The table lists mean nearest-neighbour distance and band gap for 10 crystals that contain calcium. All values were calculated at the r2SCAN level with the unnamed plane-wave code.

```
crystal,structure,mean nearest-neighbour distance (Å),band gap (eV)
CaLi2SiO4,I-42m,1.81,6.2
CaSO4,F-43m,1.59,5.7
CaSeO4,Cmcm,1.76,4.6
Ca2Sc2O5,Ima2,2.06,4.2
CaO,rock salt,2.40,4.2
Sr4CaO5,I4/m,2.49,3.9
BaCaH4,Pmn2_1,2.40,2.9
CaOs4Sb12,Im-3,2.69,0.0
CaGa,Cmcm,2.89,0.0
CaCuN,P6_3/mmc,2.29,0.0
```

Mean nearest-neighbour distance: maximum 2.89 Å for CaGa, minimum 1.59 Å for CaSO4. In most cases, the larger the mean nearest-neighbour distance, the smaller the band gap. One exception: mean nearest-neighbour distance is 2.49 Å for Sr4CaO5 and 2.29 Å for CaCuN, while band gap is 3.9 eV for Sr4CaO5 and 0.0 eV for CaCuN, so the band gap of Sr4CaO5 is larger despite its larger mean nearest-neighbour distance.